**Films with (001) faces: electron affinity, minimum direct gap and ionisation energy**

Listed below are 10 films with (001) faces together with their electron affinity, minimum direct gap and ionisation energy. These values were obtained from calculations with LAK performed in VASP 6.6.1. Before these calculations, the structures were relaxed with PBE.

| crystal | crystal structure | film | electron affinity (eV) | minimum direct gap (eV) | ionisation energy (eV) |
|---|---|---|---|---|---|
| CdSnO3(001) | Pnma | 8.3 Å | 5.795 | 1.2 | 6.923 |
| Sc3In2N5(001) | – | 11 Å, In at the surface | 3.151 | 1.0 | 4.008 |
| Ag2SO4(001) | Fddd | 15.3 Å | 4.755 | 1.7 | 6.422 |
| SrO(001) | rock salt | 13.0 Å | 1.117 | 2.7 | 3.860 |
| KBr(001) | rock salt | 10.1 Å | 1.399 | 4.9 | 6.252 |
| Bi2Se3(001) | Pnma | 22.9 Å | 4.226 | 1.4 | 5.657 |
| ScN(001) | – | 11 Å, Sc at the surface | 3.238 | 0.6 | 3.824 |
| Ag2CO3(001) | P2_1/m | 10.0 Å | 4.890 | 1.6 | 6.379 |
| LuNbO4(001) | P2_1 | 5.3 Å | 1.419 | 3.0 | 4.150 |
| ZrSnO4(001) | I4_1/amd | 3.4 Å | 5.627 | 0.9 | 6.559 |

The highest ionisation energy in the table was found for CdSnO3(001) (6.923 eV), the lowest for ScN(001) (3.824 eV). The ionisation energy and the electron affinity tended to rise together: where the ionisation energy was higher, the electron affinity was usually larger as well.

This did not hold for KBr(001) and ScN(001). The ionisation energy of KBr(001), 6.252 eV, exceeded that of ScN(001), 3.824 eV, but the electron affinity of KBr(001) was smaller, at 1.399 eV against 3.238 eV. A similar ionisation energy did not imply a similar electron affinity: SrO(001) and ScN(001), with 3.860 eV and 3.824 eV, had an electron affinity of 1.117 eV and 3.238 eV respectively.